# Distance to the site's neighbours and change in volume per atom of point defects in crystals that contain phosphorus

Values: distance to the site's neighbours and change in volume per atom of 10 point defects in crystals that contain phosphorus, obtained from PET-OMat-S calculations run in UPET.

```
crystal    crystal structure                      defect  mean distance to neighbours (Å)  change in volume (%)
Ga3B4P7                I-4m2                    12.5% Sn                           2.4675                   6.1
BPO4                     I-4  Cd-doped, cell of 30 atoms                           2.1135                  15.7
Al2PN                   P3m1                      25% Si                           2.3761                  -0.3
Al5GaP6                   Pm   S-doped, cell of 24 atoms                           2.4536                  -0.5
TiMoP                 Pmn2_1                       25% W                           2.6799                   0.0
AlGaIn2P4               P3m1  Pb-doped, cell of 32 atoms                           2.6810                   2.4
RhP2                  P2_1/c  Fe-doped, cell of 36 atoms                           2.2676                  -1.2
In4PN3                  Pmm2                      25% Hg                           2.3575                   2.9
GaP                 wurtzite                    12.5% Se                           2.6012                   3.2
NbP                   I4_1md  Hf-doped, cell of 36 atoms                           2.5929                   0.7
```

Sorting by change in volume per atom gives no clear order in distance to the site's neighbours. The distance to the site's neighbours is largest for Pb-doped AlGaIn2P4, at 2.6810 Å, and smallest for Cd-doped BPO4, at 2.1135 Å.